Table of formation energy, maximum atomic spin moment and degree of spin polarisation near the Fermi level for crystals that contain aluminium

We calculated the formation energy, maximum atomic spin moment and degree of spin polarisation near the Fermi level of 6 crystals that contain aluminium. The method was PBE. The program was Quantum ESPRESSO. The results are collected in the table below.

```
crystal   structure  formation energy (eV/atom)  max. spin moment of an atom (μB)  degree of spin polarisation (%)
Al2Co2Pt     I4/mmm                       -0.52                               1.4                             62.9
Al2Co2Ag     I4/mmm                       -0.19                               1.4                             51.0
AlNiCuRu      F-43m                       -0.15                               0.6                             61.0
AlFe2W      Heusler                       -0.19                               0.5                             89.0
Al2CoNi         R3m                       -0.08                               1.5                             52.4
Nb2AlCo       F-43m                        0.04                               0.9                             41.4
```

The formation energy and the degree of spin polarisation near the Fermi level tend to move in opposite directions. Where the formation energy is higher, the degree of spin polarisation near the Fermi level is usually lower. A few crystals may not follow this. Not every crystal follows this trend. Compare AlNiCuRu with Al2Co2Ag. AlNiCuRu has the higher formation energy of the two, -0.15 eV/atom against -0.19 eV/atom. Yet its degree of spin polarisation near the Fermi level is higher, 61.0 % against 51.0 %.